**Calculated maximum shift of a host atom and gap between filled and empty levels of magnesium interstitials**

The table below lists the maximum shift of a host atom and gap between filled and empty levels of 7 magnesium interstitials, as calculated with PBEsol in VASP.

```
crystal      crystal structure                             defect  max. shift of a host atom (Å)  gap between filled and empty levels (eV)
Mg2NCl                    R-3m  Mg interstitial, cell of 29 atoms                            1.6                                       0.5
MgTi2GeO6                   R3  Mg interstitial, cell of 41 atoms                            0.5                                       0.0
Mg3Pb2As2O2             I4/mmm  Mg interstitial, cell of 37 atoms                            1.2                                       0.4
Mg4TeSe3                 P-43m  Mg interstitial, cell of 33 atoms                            0.8                                       0.6
MgZnW2O8                    P2  Mg interstitial, cell of 25 atoms                            0.3                                       0.1
MgZnCd4Se6                  Cm  Mg interstitial, cell of 37 atoms                            3.1                                       0.6
Mg6SeS5                   P3m1  Mg interstitial, cell of 37 atoms                            0.4                                       0.7
```

No clear tendency links the gap between filled and empty levels with the maximum shift of a host atom in this set of crystals.